Computed density of states near the Fermi level and work function of films with (110) faces

This table records the calculated density of states near the Fermi level and work function for 12 films with (110) faces. All calculations were done with r2SCAN in the unnamed code. All structures used here had first been relaxed with PBE.

<table>
<tr><th>crystal</th><th>crystal structure</th><th>film</th><th>DOS within 0.2 eV of the Fermi level (states/eV per atom)</th><th>work function (eV)</th></tr>
<tr><td>HfTiSi2(110)</td><td>P2_1/m</td><td>9.0 Å</td><td>0.660</td><td>3.3</td></tr>
<tr><td>CoPt(110)</td><td>P4/mmm</td><td>7.6 Å</td><td>1.017</td><td>5.0</td></tr>
<tr><td>ZnPb(110)</td><td>CsCl type</td><td>15.5 Å</td><td>0.487</td><td>4.1</td></tr>
<tr><td>ZnAgPt2(110)</td><td>P4/mmm</td><td>6.1 Å</td><td>0.516</td><td>4.9</td></tr>
<tr><td>IrWO5(110)</td><td>Amm2</td><td>5.5 Å</td><td>0.548</td><td>7.5</td></tr>
<tr><td>ScAg2(110)</td><td>I4/mmm</td><td>7.6 Å</td><td>0.754</td><td>4.0</td></tr>
<tr><td>FeHgPt2(110)</td><td>P4/mmm</td><td>8.1 Å</td><td>0.628</td><td>4.8</td></tr>
<tr><td>AlCu3(110)</td><td>Fm-3m</td><td>6.2 Å</td><td>0.309</td><td>4.7</td></tr>
<tr><td>Al5NiPt2Ru2(110)</td><td>P4mm</td><td>8.7 Å</td><td>0.411</td><td>4.8</td></tr>
<tr><td>TiVSi2Ge2(110)</td><td>F222</td><td>6.3 Å</td><td>0.552</td><td>4.7</td></tr>
<tr><td>MnFeB8(110)</td><td>P2/m</td><td>5.0 Å</td><td>0.142</td><td>5.1</td></tr>
<tr><td>WAs2(110)</td><td>C2/m</td><td>12.4 Å</td><td>0.522</td><td>4.9</td></tr>
</table>

The largest work function in the table was found for IrWO5(110) (7.5 eV), the smallest work function for HfTiSi2(110) (3.3 eV). The density of states near the Fermi level did not follow the work function in any clear way across these crystals.